## A look at the Fermi velocity, volume per atom and formation energy of crystals of space group P4/mmm that contain nitrogen

I ran LDA calculations in GPAW for 9 crystals of space group P4/mmm that contain nitrogen, and the table collects the resulting Fermi velocity, volume per atom and formation energy. Because LDA usually gives slightly smaller volumes than measured, the densities here are likely slightly too high. I should add that calculations of this kind say nothing about whether every one of these crystals can be made. Some exist only on paper.

| crystal | mean Fermi velocity (×10⁵ m/s) | volume per atom (Å³) | formation energy (eV/atom) |
|---|---|---|---|
| TaNbN2 | 8.675 | 10.2 | −1.3709 |
| HfTaN2 | 10.348 | 10.7 | −1.7169 |
| ZrNbN2 | 9.180 | 10.8 | −1.8057 |
| ZrHfN2 | 10.336 | 11.3 | −2.1738 |
| HfMoN2 | 5.188 | 10.4 | −1.3189 |
| TiTaCN | 7.796 | 10.0 | −1.3721 |
| TaVN2 | 5.049 | 9.4 | −1.3432 |
| TiVCN | 5.010 | 8.9 | −1.2044 |
| ZrTiCN | 6.757 | 10.7 | −1.5460 |

The volume per atom and the formation energy largely move against each other: the larger the one, the lower the other, as a rule. The tendency does not hold for HfMoN2 compared with TiTaCN. Although the volume per atom of HfMoN2 is larger (10.4 Å³ against 10.0 Å³), its formation energy, −1.3189 eV/atom, is higher than the −1.3721 eV/atom of TiTaCN.

The largest volume per atom in the table belongs to ZrHfN2, at 11.3 Å³, and the smallest to TiVCN, at 8.9 Å³. On average, the volume per atom is 10.9 Å³ for the 3 crystals that contain zirconium and 9.9 Å³ for the rest.